### Table: net spin moment per atom, degree of spin polarisation near the Fermi level and density of states near the Fermi level of crystals of space group P4/mmm

This table holds net spin moment per atom, degree of spin polarisation near the Fermi level and density of states near the Fermi level of 6 crystals of space group P4/mmm, each computed with optB88-vdW using SIESTA. Geometries come from an earlier relaxation with PBEsol.

```
crystal    net moment per atom (μB)  degree of spin polarisation (%)  DOS within 0.2 eV of the Fermi level (states/eV per atom)
SrLaFe2O6                     0.627                               49                                                      0.310
MnGa2Ir                       0.575                               14                                                      0.389
FeRuBi2O6                     0.541                               52                                                      0.464
Ti4Co5Ni                      0.041                                6                                                      1.097
Mn4Fe5Pt                      1.445                               23                                                      1.244
Fe6NiPt                       2.103                               60                                                      0.972
```

Knowing the degree of spin polarisation near the Fermi level of a crystal here says little about its density of states near the Fermi level. The density of states near the Fermi level is highest for Mn4Fe5Pt and lowest for SrLaFe2O6, at 1.244 states/eV per atom and 0.310 states/eV per atom.